Crystals that contain phosphorus: density of states near the Fermi level, formation energy, density and volume per atom

We calculate the density of states near the Fermi level, formation energy, density and volume per atom of 13 crystals that contain phosphorus with LDA, using CP2K, and collect the results in the table below. LDA typically underestimates volumes slightly, so the densities it gives are slightly too high.

| crystal | structure | DOS within 0.2 eV of the Fermi level (states/eV per atom) | formation energy (eV/atom) | density (g/cm³) | volume per atom (Å³) |
|---|---|---|---|---|---|
| In2SbP | P4/mmm | 0.56 | 0.069 | 6.699 | 23.7 |
| SnSb2P2I2 | R3m | 0.54 | -0.057 | 6.052 | 26.6 |
| AlIn2P3 | P-3m1 | 0.45 | -0.137 | 5.214 | 18.6 |
| SbP2 | P2_1/m | 0.39 | 0.177 | 5.085 | 20.0 |
| CdSiP2 | P3m1 | 0.34 | 0.027 | 4.024 | 20.9 |
| AlIn3P4 | Pmmm | 0.32 | 0.102 | 5.280 | 19.5 |
| BiP2 | P2_1/m | 0.31 | 0.192 | 6.860 | 21.9 |
| CsKCa2P2 | Pmmm | 0.31 | -0.609 | 2.584 | 33.6 |
| MgCuPBr | R3m | 0.29 | -0.589 | 4.231 | 19.5 |
| SnP3 | R-3m | 0.23 | -0.047 | 4.469 | 19.7 |
| Zn2PCl | P-6m2 | 0.15 | -0.345 | 4.239 | 19.3 |
| GaB3Sb2AsP | Pm | 0.14 | 0.215 | 5.595 | 16.8 |
| ScIn2AsP2 | P-6m2 | 0.13 | -0.238 | 4.301 | 26.5 |

- The density ranges from 2.584 g/cm³ for CsKCa2P2 to 6.860 g/cm³ for BiP2.
- In most cases, a higher formation energy goes together with a higher density.
- Compare SbP2 with SnSb2P2I2: SbP2 has the higher formation energy, 0.177 eV/atom against -0.057 eV/atom, while its density of 5.085 g/cm³ is lower than the 6.052 g/cm³ of SnSb2P2I2.
- A further case is CdSiP2, which has a higher formation energy than AlIn2P3 (0.027 eV/atom and -0.137 eV/atom) but a density that is lower than the one for AlIn2P3 (4.024 g/cm³ versus 5.214 g/cm³).
- On average, the density comes to 5.858 g/cm³ for the 4 crystals that contain antimony and to 4.578 g/cm³ for the rest.